# Results for point defects in crystals that contain molybdenum: maximum shift of a host atom and defect formation energy

The following table lists 13 point defects in crystals that contain molybdenum together with their maximum shift of a host atom and defect formation energy, values that were obtained from PBE calculations carried out in VASP 6.6.1.

```json
[
  {"crystal": "TaWMoP3", "crystal structure": "P3m1", "defect": "P vacancy (next to 3 Mo and 3 Ta), cell of 23 atoms", "max. shift of a host atom (Å)": 0.099, "defect formation energy (eV)": 3.40},
  {"crystal": "MoSiGe", "crystal structure": "I4mm", "defect": "Ge-on-Si antisite, cell of 27 atoms", "max. shift of a host atom (Å)": 0.028, "defect formation energy (eV)": 0.51},
  {"crystal": "TiAl10Mo", "crystal structure": "P312", "defect": "Al vacancy (site 3 of 5), cell of 35 atoms", "max. shift of a host atom (Å)": 0.129, "defect formation energy (eV)": 2.05},
  {"crystal": "TaMoCN", "crystal structure": "P3m1", "defect": "Ta vacancy, cell of 35 atoms", "max. shift of a host atom (Å)": 0.211, "defect formation energy (eV)": 3.96},
  {"crystal": "Nb3Mo5N8", "crystal structure": "Pmm2", "defect": "Mo vacancy (site 4 of 4), cell of 31 atoms", "max. shift of a host atom (Å)": 0.185, "defect formation energy (eV)": 1.96},
  {"crystal": "Al5Mo", "crystal structure": "P6_322", "defect": "Al vacancy (site 3 of 3), cell of 35 atoms", "max. shift of a host atom (Å)": 0.137, "defect formation energy (eV)": 2.00},
  {"crystal": "Al10WMo", "crystal structure": "P312", "defect": "W-on-Al antisite (site 5 of 5), cell of 36 atoms", "max. shift of a host atom (Å)": 0.059, "defect formation energy (eV)": 1.08},
  {"crystal": "WMoO6", "crystal structure": "P4mm", "defect": "Mo interstitial, −1.5% biaxial strain in the (001) plane, cell of 33 atoms", "max. shift of a host atom (Å)": 0.534, "defect formation energy (eV)": 1.97},
  {"crystal": "RuMoP", "crystal structure": "P-62m", "defect": "H interstitial, cell of 28 atoms", "max. shift of a host atom (Å)": 0.136, "defect formation energy (eV)": 0.62},
  {"crystal": "TiNb2MoN4", "crystal structure": "P-6m2", "defect": "N vacancy (next to 3 Mo and 3 Nb), cell of 31 atoms", "max. shift of a host atom (Å)": 0.059, "defect formation energy (eV)": 2.53},
  {"crystal": "TaMoN2", "crystal structure": "P6_3/mmc", "defect": "Ta vacancy, cell of 31 atoms", "max. shift of a host atom (Å)": 0.184, "defect formation energy (eV)": 3.22},
  {"crystal": "AlMo6Si", "crystal structure": "Pm-3", "defect": "Al vacancy, cell of 31 atoms", "max. shift of a host atom (Å)": 0.049, "defect formation energy (eV)": 3.41},
  {"crystal": "W4MoN5", "crystal structure": "P-6m2", "defect": "N vacancy (site 2 of 3), cell of 39 atoms", "max. shift of a host atom (Å)": 0.115, "defect formation energy (eV)": -0.58}
]
```

The maximum shift of a host atom offers little guidance as to the defect formation energy here, since the two show no clear connection across the table. The largest maximum shift of a host atom in the table is found for the Mo interstitial in WMoO6, namely 0.534 Å, and the smallest for the Ge-on-Si antisite in MoSiGe, namely 0.028 Å. Here the defects carry no charge, and their energies are defined with respect to atoms exchanged with the pure elements.